Table of band gaps for crystals of space group R-3c

We now look at 6 crystals of space group R-3c. Their band gaps, as given below, come from PBEsol calculations carried out in GPAW 26.7.0. We take the crystal structures as relaxed earlier with LDA. The mean atomic mass is not a calculated result. It follows directly from the chemical formula. One known feature of PBEsol is that its band gaps are usually smaller than the measured values.

```
crystal  mean atomic mass (u)  band gap (eV)
LiNO3                    13.8           3.20
NaNO3                    17.0           3.17
LiNbO3                   29.6           2.60
AgNO3                    34.0           1.49
NbCuO3                   40.9           0.24
TaCuO3                   58.5           0.63
```

There is a general tendency for the mean atomic mass to be lower in crystals whose band gap is larger. An exception appears with TaCuO3 and NbCuO3. The mean atomic mass of TaCuO3 is higher (58.5 u, against 40.9 u for NbCuO3), even though TaCuO3 has the larger band gap (0.63 eV, against 0.24 eV). For the band gap, the two extremes are LiNO3, at 3.20 eV, and NbCuO3, at 0.24 eV.